The table lists the change in volume per atom and distance to the site's neighbours of 8 point defects in crystals that contain zirconium. All values come from calculations with SevenNet-l3i5 in SevenNet 0.13.0.

| crystal | crystal structure | defect | change in volume (%) | mean distance to neighbours (Å) |
|---|---|---|---|---|
| ZrHfO4 | P-4m2 | Si-doped, cell of 24 atoms | -3.21 | 1.7092 |
| ZrTiO4 | Pmma | 25% Nb | 1.75 | 2.0332 |
| Zr3Si3N8 | R3 | O-doped, cell of 28 atoms | -0.49 | 2.0398 |
| ZrHfTi2O8 | Pmm2 | N-doped, cell of 24 atoms | 0.65 | 2.0840 |
| BaZrO3 | cubic perovskite | 4.76% N | 0.54 | 2.1338 |
| Zr3HfO8 | Pmm2 | 12.5% F | 1.05 | 2.1606 |
| ZrN | NiAs type | C-doped, cell of 36 atoms | 0.60 | 2.3139 |
| ZrAl3 | I4/mmm | 12.5% Ta | -1.09 | 2.8691 |

Knowing the change in volume per atom of a crystal here says little about its distance to the site's neighbours. The table places ZrTiO4 with 25% Nb at the top in change in volume per atom with 1.75 % and Si-doped ZrHfO4 at the bottom with -3.21 %.